Computed density of states near the Fermi level and work function for films that contain titanium

Using SIESTA and LDA, we obtained the density of states near the Fermi level and work function of 7 films that contain titanium, listed in the table that follows. We used structures that had previously been relaxed with PBE.

```
crystal          crystal structure    film  DOS within 0.2 eV of the Fermi level (states/eV per atom)  work function (eV)
MgZr2TiBi2(100)               Immm   4.2 Å                                                      1.195                3.47
Ti2O3(0001)                   R-3c   9.3 Å                                                      1.049                2.77
TiNbB2(010)                   Amm2   4.9 Å                                                      0.992                3.76
Ti2NCl(11-20)                P-6m2   9.0 Å                                                      0.729                3.45
HfTiSi2(010)                Pmc2_1  10.3 Å                                                      0.713                3.87
TiWN(11-20)                   P3m1   6.0 Å                                                      0.700                3.29
HfTiN2(001)                   Pmmn  15.8 Å                                                      0.383                3.23
```

In this table, the work function shows no clear dependence on the density of states near the Fermi level. Of the crystals listed, 3 contain nitrogen. Their density of states near the Fermi level averages 0.604 states/eV per atom, against 0.987 states/eV per atom for the remaining ones. The density of states near the Fermi level is highest for MgZr2TiBi2(100) (1.195 states/eV per atom) and lowest for HfTiN2(001) (0.383 states/eV per atom).